## Computed ionisation energy, minimum direct gap and electron affinity for films with (100) faces

We report here the ionisation energy, minimum direct gap and electron affinity of 7 films with (100) faces, as calculated at the PBE+D3 level in VASP. The geometries were taken from earlier relaxations performed with r2SCAN.

```
crystal          crystal structure    film  ionisation energy (eV)  minimum direct gap (eV)  electron affinity (eV)
KAgSb2S4(100)                   C2  10.2 Å                    4.95                      1.4                   3.530
AlIn2SbAs2(100)               Imm2   4.4 Å                    5.09                      1.4                   3.732
Al4GaSb5(100)                 Imm2   8.7 Å                    4.79                      0.8                   4.034
Al2GaSbAs2(100)              I-4m2   8.4 Å                    4.86                      1.0                   4.045
GaB2As3(100)                  Imm2   7.2 Å                    5.02                      0.5                   4.567
MgCdHg3S5(100)                Imm2   8.3 Å                    5.76                      1.2                   4.597
KAg2AsO4(100)                I-42m  14.7 Å                    5.24                      0.5                   4.723
```

GaB2As3(100) and MgCdHg3S5(100) have almost the same electron affinity (4.567 eV and 4.597 eV) but clearly different values of the minimum direct gap (0.5 eV and 1.2 eV). Broadly speaking, the electron affinity and the minimum direct gap move in opposite directions: where the former is larger, the latter is usually smaller.

MgCdHg3S5(100) and Al4GaSb5(100) depart from this pattern: with 4.597 eV against 4.034 eV, MgCdHg3S5(100) has the larger electron affinity, yet its minimum direct gap of 1.2 eV is larger than the 0.8 eV found for Al4GaSb5(100). The mean minimum direct gap is 1.1 eV for the 4 crystals that contain antimony and 0.7 eV for those that do not.